# Density, minimum optical phonon frequency, maximum zone-centre phonon frequency without LO shift and mean nearest-neighbour distance of crystals of space group Pmn2_1

The table below contains 10 crystals of space group Pmn2_1. For each of them it gives the density, minimum optical phonon frequency, maximum zone-centre phonon frequency without LO shift and mean nearest-neighbour distance, which were calculated with SevenNet-l3i5 using SevenNet.

```
crystal     density (g/cm³)  min. optical phonon at Γ (cm⁻¹)  max. phonon at Γ, no LO shift (cm⁻¹)  mean nearest-neighbour distance (Å)
NiIrGe2               11.05                               78                                   254                                2.434
FeBiBr                 8.67                               46                                   255                                2.532
Pd2SiGe                8.17                               62                                   325                                2.508
NiPdSi2                6.72                               78                                   367                                2.350
NbCo2NiSi2             7.30                               80                                   433                                2.351
InAlN2                 5.37                              103                                   692                                1.969
TaSbO4                 7.01                              -63                                   727                                1.997
Cu2HgSiO4              6.92                               17                                   886                                1.819
PbSO4                  5.31                               34                                  1046                                1.660
ZnSiO3                 3.31                              -54                                  1186                                1.672
```

The maximum zone-centre phonon frequency without LO shift ranges from 254 cm⁻¹ for NiIrGe2 to 1186 cm⁻¹ for ZnSiO3. In most cases, a crystal whose maximum zone-centre phonon frequency without LO shift is higher has a mean nearest-neighbour distance that is smaller, although there are exceptions. Not every pair follows the trend. FeBiBr, whose maximum zone-centre phonon frequency without LO shift is higher than that of NiIrGe2 (255 cm⁻¹ versus 254 cm⁻¹), has a mean nearest-neighbour distance of 2.532 Å, which is larger than the 2.434 Å found for NiIrGe2. Among the crystals, 4 contain oxygen. Their mean maximum zone-centre phonon frequency without LO shift is 961 cm⁻¹, compared with 388 cm⁻¹ for the others. A few of the phonon frequencies below carry a negative sign. This means they are imaginary, so the structure in question is not stable as it stands.